For 12 films with (100) faces, we calculated the surface energy, density of states near the Fermi level and work function with PBE, using GPAW. The results are given below.

| crystal | crystal structure | film | surface energy (J/m²) | DOS within 0.2 eV of the Fermi level (states/eV per atom) | work function (eV) |
|---|---|---|---|---|---|
| CsRb(100) | P4/mmm | 7.0 Å | 0.076 | 1.1 | 2.1 |
| Ba2Sb(100) | I4/mmm | 7.9 Å | 0.406 | 0.8 | 2.6 |
| BaCoCuAs2(100) | I-4m2 | 6.2 Å | 0.688 | 0.7 | 3.1 |
| Ag(100) | C2/m | 7.3 Å | 0.898 | 0.3 | 4.2 |
| LaIr2As2(100) | P4/nmm | 8.7 Å | 0.918 | 0.5 | 4.0 |
| TiNiGe2(100) | Pmn2_1 | 9.8 Å | 1.059 | 0.6 | 4.3 |
| ScCuP2(100) | P4/nmm | 3.6 Å | 1.067 | 0.3 | 4.6 |
| CoNiSi2(100) | P2_1 | 4.5 Å | 1.285 | 0.6 | 4.7 |
| TiAl2Cu(100) | Imm2 | 5.5 Å | 1.367 | 1.1 | 3.6 |
| PtIr(100) | C2/m | 13.5 Å | 1.850 | 1.4 | 5.5 |
| YCoIrSi2(100) | I-4m2 | 7.9 Å | 2.061 | 0.7 | 4.3 |
| PtMo(100) | Pmma | 6.7 Å | 2.311 | 1.2 | 5.1 |

A larger work function is, in most cases, accompanied by a higher surface energy. TiNiGe2(100) departs from this trend. Its work function is larger than that of TiAl2Cu(100) (4.3 eV against 3.6 eV), yet its surface energy is lower (1.059 J/m² against 1.367 J/m²). Of the crystals in the table, PtIr(100) has the largest work function (5.5 eV) and CsRb(100) the smallest work function (2.1 eV).